# Computed Young's modulus, effective electron mass and band gap for crystals of two elements

The values in the table are the Young's modulus, effective electron mass and band gap of 9 crystals of two elements, each calculated with GFN1-xTB in tblite.

```
crystal    structure  Young's modulus (GPa)  electron mass (mₑ)  band gap (eV)
SiC7           P-43m                    684                0.51           4.64
GeC7           P-43m                    677                0.57           4.48
CuI      zinc blende                     46                0.16           2.68
Ge3C5          P-43m                    350                0.77           2.38
CuCl        wurtzite                     35                0.40           1.79
CuCl     zinc blende                     35                0.41           1.76
SiC3            Imm2                    506                0.74           0.79
SiGe     zinc blende                    100                0.30           0.34
Si9Sn          I-4m2                    104                0.45           0.33
```

The Young's modulus and the effective electron mass tended to go up together in this table. A counterexample came from SiC7 and Ge3C5: with 684 GPa the Young's modulus of SiC7 was higher than the 350 GPa of Ge3C5, but its effective electron mass of 0.51 mₑ was smaller than 0.77 mₑ.